**Computed heat capacity at 300 K, maximum zone-centre phonon frequency without LO shift, density and bulk modulus of crystals that contain aluminium**

I calculated heat capacity at 300 K, maximum zone-centre phonon frequency without LO shift, density and bulk modulus for 14 crystals that contain aluminium with LDA, using VASP. The results are collected in the table below.

```
crystal             isobaric heat capacity at 300 K (J/(K·mol of atoms))  max. phonon at Γ, no LO shift (cm⁻¹)  density (g/cm³)  bulk modulus (GPa)
AlH3 (R-3c)                                                           10                                1944.5            1.602               42.21
AlAs (zinc blende)                                                    22                                 358.3            3.763               75.34
Li2AlPd (F-43m)                                                       22                                 447.6            4.582               81.17
AlP (zinc blende)                                                     21                                 439.5            2.387               89.61
LiAlAg2 (Heusler)                                                     24                                 378.2            7.068               96.34
HfAl3 (Cu3Au type)                                                    23                                 324.4            6.609              116.08
VAlO4 (Cmcm)                                                          17                                 995.1            3.745              120.30
LiAlAu2 (Heusler)                                                     24                                 387.2           12.180              124.21
Al2PN (P-4m2)                                                         19                                 546.0            2.833              129.54
AlNi (CsCl type)                                                      23                                 308.6            6.229              185.45
AlCo (CsCl type)                                                      22                                 346.9            6.508              207.53
AlN (wurtzite)                                                        15                                 730.4            3.313              211.03
AlIr (CsCl type)                                                      23                                 295.9           13.784              259.69
AlN (rock salt)                                                       16                                 481.8            4.197              276.73
```

Sorting by density shows a tendency: the crystals with a higher density mostly have a higher heat capacity at 300 K. An exception is AlN (rock salt): its density (4.197 g/cm³) is higher than that of AlP (2.387 g/cm³), yet its heat capacity at 300 K (16 J/(K·mol of atoms)) is lower than that of AlP (21 J/(K·mol of atoms)).